None of the numbers in this table were measured. They are the elastic constant C44, Debye temperature, elastic constant C12 and Young's modulus of 11 elemental crystals, computed with SevenNet-l3i5 in SevenNet.

```json
[
  {"crystal": "Cr (bcc)", "C44 (GPa)": 107.4, "elastic Debye temperature (K)": 507, "C12 (GPa)": 213.1, "Young's modulus (GPa)": 236},
  {"crystal": "Ni (fcc)", "C44 (GPa)": 123.8, "elastic Debye temperature (K)": 466, "C12 (GPa)": 183.3, "Young's modulus (GPa)": 228},
  {"crystal": "Pd (hcp)", "C44 (GPa)": 39.3, "elastic Debye temperature (K)": 279, "C12 (GPa)": 145.6, "Young's modulus (GPa)": 134},
  {"crystal": "Be (hcp)", "C44 (GPa)": 66.8, "elastic Debye temperature (K)": 955, "C12 (GPa)": 124.7, "Young's modulus (GPa)": 161},
  {"crystal": "Al (fcc)", "C44 (GPa)": 15.7, "elastic Debye temperature (K)": 336, "C12 (GPa)": 62.0, "Young's modulus (GPa)": 49},
  {"crystal": "Sn (I4/mmm)", "C44 (GPa)": 1.4, "elastic Debye temperature (K)": 71, "C12 (GPa)": 44.2, "Young's modulus (GPa)": 8},
  {"crystal": "Ge (diamond)", "C44 (GPa)": 28.7, "elastic Debye temperature (K)": 266, "C12 (GPa)": 43.9, "Young's modulus (GPa)": 70},
  {"crystal": "Y (hcp)", "C44 (GPa)": 15.2, "elastic Debye temperature (K)": 186, "C12 (GPa)": 27.7, "Young's modulus (GPa)": 38},
  {"crystal": "Te (P3_121)", "C44 (GPa)": 14.5, "elastic Debye temperature (K)": 104, "C12 (GPa)": 18.8, "Young's modulus (GPa)": 17},
  {"crystal": "Ca (fcc)", "C44 (GPa)": 10.8, "elastic Debye temperature (K)": 204, "C12 (GPa)": 12.7, "Young's modulus (GPa)": 19},
  {"crystal": "As (Pm-3m)", "C44 (GPa)": 21.7, "elastic Debye temperature (K)": 324, "C12 (GPa)": 12.3, "Young's modulus (GPa)": 111}
]
```

Of all the crystals in the table, Cr has the highest elastic constant C12, at 213.1 GPa, and As has the lowest, at 12.3 GPa. As a rule of thumb, the elastic constant C12 follows the elastic constant C44 here. A crystal whose elastic constant C44 is higher mostly has an elastic constant C12 that is higher. The tendency does not hold everywhere. Compared with Sn, As has a higher elastic constant C44 (21.7 GPa against 1.4 GPa) but a lower elastic constant C12 (12.3 GPa against 44.2 GPa).